In this example, VASP 6.6.1 and RPBE+D4 were used to calculate the density and volume per atom for 11 elemental crystals, and the results are collected in the table below.

```
crystal       density (g/cm³)  volume per atom (Å³)
Ta (hcp)                16.12                  18.6
Ni (fcc)                 9.27                  10.5
Ni (bcc)                 9.19                  10.6
Cu (Cmcm)                8.92                  11.8
Nb (fcc)                 8.36                  18.4
In (bcc)                 7.19                  26.5
Ga (I4/mmm)              6.81                  17.0
As (R-3m)                6.21                  20.0
Y (fcc)                  4.59                  32.2
Si (diamond)             2.39                  19.5
Cl (Cmce)                2.11                  27.9
```

The highest density belongs to Ta, at 16.12 g/cm³. At the other end sits Cl, whose density of 2.11 g/cm³ is the lowest in the table. Next, compare density and volume per atom. In this table, a higher density usually goes along with a smaller volume per atom.

Not every pair follows it. Compare Ta and Cu: the density of Ta is 16.12 g/cm³, that of Cu is 8.92 g/cm³, but for the volume per atom we find 18.6 Å³ for Ta and 11.8 Å³ for Cu, so the volume per atom of Ta is larger. Ta has the larger volume per atom, yet it is the denser of the two. The reason is that its atoms are heavier on average: 180.95 u against 63.55 u for Cu. Density is mean atomic mass divided by volume per atom, so the heavier atoms of Ta more than make up for the extra room. Likewise, comparing In and Si shows that the tendency does not always hold. The density is higher for In (7.19 g/cm³) than for Si (2.39 g/cm³), but the volume per atom is larger for In (26.5 Å³) than for Si (19.5 Å³). Compare the mean atomic masses: 114.82 u for In and 28.09 u for Si. This explains why In is the denser crystal even though its volume per atom is larger, because density is mean atomic mass divided by volume per atom.